The table below lists the band gap and maximum atomic spin moment of 8 crystals that contain manganese, which I calculated with LDA+U in GPAW. Before these calculations, the structures had been relaxed with another method, namely PBE. The column with the mean atomic mass needs no calculation, since the formula already fixes it. I should add that calculations of this kind cannot show whether every crystal here can be made. Some exist only on paper.

```
crystal           band gap (eV)  mean atomic mass (u)  max. spin moment of an atom (μB)
Mn2SbAsO6 (R3m)            0.00                    40                               4.0
Li4MnCuO4 (P2/m)           0.00                    21                               4.1
MnBiO3 (R3m)               0.00                    62                               3.9
MnSnO3 (R3c)               0.00                    44                               4.5
MgMnO2 (R-3m)              1.72                    28                               4.5
ZrMn2SnO6 (R3)             1.86                    42                               4.5
ZrMnO3 (R3c)               2.87                    39                               4.5
MnH4BrClO2 (Cm)            3.23                    23                               4.5
```

Broadly, I see band gap and maximum atomic spin moment rising and falling together here, in the sense that a larger band gap tends to come with a larger maximum atomic spin moment.